This brief records the Debye temperature and Poisson's ratio calculated for 19 crystals of space group C2. All values came from PET-MAD-S 1.6+D3(BJ) calculations run in UPET.

```
crystal         elastic Debye temperature (K)  Poisson's ratio
In2Ag2TeSe3                               152             0.39
Sc2In2Sb3F3                               162             0.39
In2Ag2Te3Se                               150             0.38
Mg2Cd3HgTe6                               149             0.37
Cd2CuAg3Ge2Te8                            164             0.36
Zn2Cd4Te3S3                               201             0.35
ZnCd2Te3                                  174             0.33
Ga2Cu2SeS3                                321             0.32
Sc2In2N3F3                                443             0.31
AlIn3Sb2P2                                249             0.30
Ga3In2N5                                  504             0.29
HfSi2Ge3N8                                583             0.28
Ga2In2Sb3P                                243             0.27
Si3Ge3N8                                  804             0.27
AlGa3In2P6                                378             0.27
Ga3In2P5                                  362             0.26
Nb4As3P                                   452             0.26
TaNbP2                                    448             0.25
Al4N3F3                                   789             0.24
```

In general, the Poisson's ratio was lower where the Debye temperature was higher. Sc2In2N3F3 (Debye temperature 443 K, Poisson's ratio 0.31) and Ga2In2Sb3P (Debye temperature 243 K, Poisson's ratio 0.27) did not fit: the crystal with the higher Debye temperature had the higher Poisson's ratio. Ga3In2N5 and Ga3In2P5 did not follow the tendency either. Although Ga3In2N5 had the higher Debye temperature, 504 K to 362 K, its Poisson's ratio of 0.29 was higher than the 0.26 found for Ga3In2P5. Averaged over the 5 crystals that contain nitrogen, the Debye temperature was 625 K, against 258 K for the rest. Of all entries, Si3Ge3N8 gave the highest Debye temperature (804 K) and Mg2Cd3HgTe6 the lowest (149 K). Some of the crystals here exist only on paper, and the calculations did not indicate which of them can be made.